### Surface energy and mean nearest-neighbour distance for a set of films that contain titanium

The table covers 10 films that contain titanium. Each row gives surface energy and mean nearest-neighbour distance as calculated with PET-OMat-S, using UPET.

| crystal | crystal structure | film | surface energy (J/m²) | mean nearest-neighbour distance (Å) |
|---|---|---|---|---|
| TiAl3Ni2(10-10) | P-3m1 | 7.2 Å | 1.324 | 2.460 |
| TiAlCu(11-20) | P3m1 | 5.6 Å | 1.385 | 2.545 |
| HfTiGe2(010) | Amm2 | 3.8 Å | 1.585 | 2.671 |
| TiCo(110) | CsCl type | 4.2 Å | 1.714 | 2.383 |
| TiMoSi2(010) | P2_1/m | 7.9 Å | 1.864 | 2.451 |
| HfTiN(010) | Cmmm | 15.0 Å | 2.223 | 2.128 |
| TiTaN(100) | Cmmm | 3.5 Å | 2.265 | 2.081 |
| TiMoN(110) | I4_1md | 4.4 Å | 2.441 | 1.952 |
| HfTiN2(100) | C2/m | 4.6 Å | 2.536 | 2.025 |
| TiB(001) | Pnma | 6.9 Å | 2.921 | 2.004 |

The mean nearest-neighbour distance and the surface energy mostly run against each other. A larger mean nearest-neighbour distance usually comes with a lower surface energy. HfTiGe2(010) and TiAl3Ni2(10-10) go against this: HfTiGe2(010) has the larger mean nearest-neighbour distance (2.671 Å against 2.460 Å), yet its surface energy is higher, 1.585 J/m² against 1.324 J/m².